Crystals of space group R3m: computed volume per atom, formation energy and density

For 16 crystals of space group R3m, the volume per atom, formation energy and density were obtained from PBEsol calculations carried out in CP2K 2026.2, and the results are compiled below.

| crystal | volume per atom (Å³) | formation energy (eV/atom) | density (g/cm³) |
|---|---|---|---|
| Hf5Ge2SnC2 | 20.136 | -0.15 | 9.735 |
| Cs2Rb2Au7Sn2 | 30.951 | -0.26 | 8.473 |
| ZrHfN2 | 14.726 | -1.61 | 8.393 |
| Hg5Te2Se2S | 31.114 | -0.15 | 7.729 |
| In2Ni3PBr | 16.545 | -0.27 | 7.407 |
| InBAsN | 15.099 | -0.12 | 5.899 |
| Cd5Te2Se2S | 30.332 | -0.47 | 5.514 |
| Ga2In5As7 | 27.235 | -0.19 | 5.391 |
| SrZrO3 | 14.354 | -3.34 | 5.248 |
| TaSi4Ge4C | 19.596 | 0.41 | 5.049 |
| Si3Sn7 | 31.345 | 0.13 | 4.848 |
| GaAlN2 | 11.094 | -1.05 | 4.667 |
| KNbSe3 | 27.148 | -0.74 | 4.513 |
| Si5Ge2SnC2 | 17.563 | 0.51 | 4.051 |
| Cs4CdAsP | 46.651 | -0.36 | 3.813 |
| Si3C7 | 8.694 | 0.34 | 3.215 |

The largest volume per atom is found for Cs4CdAsP (46.651 Å³), the smallest for Si3C7 (8.694 Å³). For the crystals considered here, volume per atom and formation energy vary largely independently of each other.

Whether all of these crystals can be synthesised is not established by calculations of this kind, and some are known only in theory.